Using UPET with PET-OMAD-S, we computed the density and formation energy of 9 crystals that contain hafnium. The table summarizes the results. No calculation is needed for the mean atomic mass, which the formula fixes.

```
crystal         structure  density (g/cm³)  mean atomic mass (u)  formation energy (eV/atom)
Hf3GaN2              Immm             12.5                   106                     -1.1298
Hf4ZnAl2Ga4Ag         P-1             10.2                   102                     -0.4109
Hf4TaC5              R-3m             13.3                    95                     -0.9752
HfTi2               P-6m2              8.4                    91                      0.0567
Hf2TiIrSi4             Pm              9.6                    89                     -0.6720
Hf3TiC2N2            P4mm             11.6                    79                     -1.4829
HfAl3          Cu3Au type              6.5                    65                     -0.3733
HfNb2Mo3N6           P3m1              9.8                    61                     -0.9304
CaHfH6               C2/m              6.1                    28                     -0.4281
```

Across the table, density and formation energy mostly move in opposite directions, a higher density usually meaning a lower formation energy. Hf4ZnAl2Ga4Ag runs against this trend: its density is higher than that of Hf2TiIrSi4 (10.2 g/cm³ against 9.6 g/cm³), yet its formation energy, at -0.4109 eV/atom, is higher than the -0.6720 eV/atom of Hf2TiIrSi4. Mean formation energy: -1.1810 eV/atom for the 3 crystals that contain nitrogen, -0.4671 eV/atom for the others.